The table below lists the band gap and density of 11 crystals of space group C2/m that contain oxygen, calculated with r2SCAN in the unnamed plane-wave code. No calculation is needed for the mean atomic mass, which is determined by the formula.

| crystal | mean atomic mass (u) | band gap (eV) | density (g/cm³) |
|---|---|---|---|
| TaGaO4 | 52.44 | 4.7 | 7.0 |
| Ca3Nb2O8 | 33.39 | 4.7 | 3.8 |
| Lu2O3 | 79.59 | 4.4 | 10.2 |
| Mg4HfTiO8 | 32.25 | 3.4 | 4.8 |
| Mg2TiGeO6 | 26.51 | 2.7 | 4.7 |
| Ca2MgHg3O6 | 66.85 | 2.7 | 7.0 |
| LiCrO2 | 22.73 | 2.6 | 4.4 |
| In2Ag3BiO6 | 71.52 | 2.1 | 7.5 |
| Bi4PIO4 | 105.78 | 0.7 | 8.7 |
| Ba2PbBiO6 | 78.68 | 0.0 | 8.1 |
| TiTa2NbO8 | 52.56 | 0.0 | 7.6 |

At 10.2 g/cm³, the density of Lu2O3 is the highest in the table, while Ca3Nb2O8 has the lowest, 3.8 g/cm³. There is a tendency for the density to be higher where the mean atomic mass is higher. Compared with Mg2TiGeO6, Ca3Nb2O8 has the higher mean atomic mass (33.39 u against 26.51 u), but its density, 3.8 g/cm³, is lower than the 4.7 g/cm³ of Mg2TiGeO6. Density is mean atomic mass over volume per atom. The atoms of Ca3Nb2O8 are heavier than those of Mg2TiGeO6, but at 14.57 Å³ against 9.41 Å³ they also occupy more space, so Ca3Nb2O8 is less dense. Taking only the 3 crystals that contain bismuth, the mean density comes to 8.1 g/cm³. The remaining crystals give 6.2 g/cm³.